## Calculated density, lattice parameter a and formation energy of crystals of space group I4_1/a

Data: density, lattice parameter a and formation energy of 10 crystals of space group I4_1/a, each value calculated in SevenNet 0.13.0 with SevenNet-l3i5.

<table>
<tr><th>crystal</th><th>density (g/cm³)</th><th>a (Å)</th><th>formation energy (eV/atom)</th></tr>
<tr><td>ZrHfO4</td><td>8.020</td><td>5.12</td><td>−3.40</td></tr>
<tr><td>ZrGeO4</td><td>5.814</td><td>4.93</td><td>−2.50</td></tr>
<tr><td>NaReO4</td><td>5.075</td><td>5.49</td><td>−1.81</td></tr>
<tr><td>BiAsO4</td><td>7.346</td><td>5.16</td><td>−1.30</td></tr>
<tr><td>AuReO4</td><td>8.121</td><td>5.76</td><td>−0.98</td></tr>
<tr><td>HfSnS4</td><td>5.495</td><td>6.27</td><td>−0.82</td></tr>
<tr><td>HfGeS4</td><td>5.320</td><td>6.00</td><td>−0.76</td></tr>
<tr><td>KBrO4</td><td>2.874</td><td>5.65</td><td>−0.39</td></tr>
<tr><td>BiAsSe4</td><td>6.210</td><td>6.35</td><td>−0.04</td></tr>
<tr><td>BiAsS4</td><td>4.893</td><td>6.09</td><td>−0.01</td></tr>
</table>

A larger lattice parameter a generally goes with a higher formation energy. An exception: HfSnS4, with a larger lattice parameter a than KBrO4 (6.27 Å against 5.65 Å), has a formation energy of −0.82 eV/atom, which is lower than the −0.39 eV/atom of KBrO4. The lattice parameter a ranges from 4.93 Å for ZrGeO4 to 6.35 Å for BiAsSe4.